### Calculated change in volume per atom and distance to the site's neighbours of sulfur-doped crystals

This table holds 14 sulfur-doped crystals. For each one it gives the change in volume per atom and distance to the site's neighbours, as calculated with PET-OMat-S+D3(BJ) in UPET.

| crystal | crystal structure | defect | change in volume (%) | mean distance to neighbours (Å) |
|---|---|---|---|---|
| SiGe3N4O2 | P1 | S-doped, cell of 30 atoms | 2.74 | 2.2405 |
| Si5GeN8 | R-3m | S-doped, cell of 28 atoms | 4.35 | 2.1437 |
| MgI2 | CdI2 type | S-doped, cell of 27 atoms | −1.76 | 2.4245 |
| BiSb3Te3Se3 | R3m | S-doped, cell of 30 atoms | −0.45 | 2.7069 |
| CdHgI4 | P-4m2 | S-doped, cell of 24 atoms | −3.77 | 2.4668 |
| GaAs | zinc blende | S-doped, cell of 32 atoms | −0.16 | 2.4811 |
| W3MoSe8 | Pmm2 | S-doped, cell of 24 atoms | −0.73 | 2.4108 |
| SiSe2 | Ibam | S-doped, cell of 36 atoms | −0.41 | 2.1510 |
| Si3N4 | P6_3/m | S-doped, cell of 28 atoms | 4.20 | 2.1229 |
| La2SeO2 | P-3m1 | S-doped, cell of 30 atoms | −0.78 | 3.0637 |
| Si3Ge3N8 | Pm | S-doped, cell of 28 atoms | 3.58 | 2.1551 |
| BiTeCl | P6_3mc | S-doped, cell of 24 atoms | −1.80 | 2.8290 |
| InAs | I-4m2 | S-doped, −3% biaxial strain in the (001) plane, cell of 32 atoms | −0.04 | 2.6384 |
| NbCl4 | C2/m | S-doped, cell of 30 atoms | 0.27 | 2.3373 |

The change in volume per atom and the distance to the site's neighbours tend to move in opposite ways. A larger change in volume per atom usually comes with a smaller distance to the site's neighbours. Among the departures from this tendency is S-doped InAs. Its change in volume per atom of −0.04 % exceeds the −0.73 % of S-doped W3MoSe8, whereas its distance to the site's neighbours (2.6384 Å) is larger than the 2.4108 Å found for S-doped W3MoSe8. The change in volume per atom averages 3.72 % over the 4 crystals that contain nitrogen. Over the other crystals it averages −0.96 %.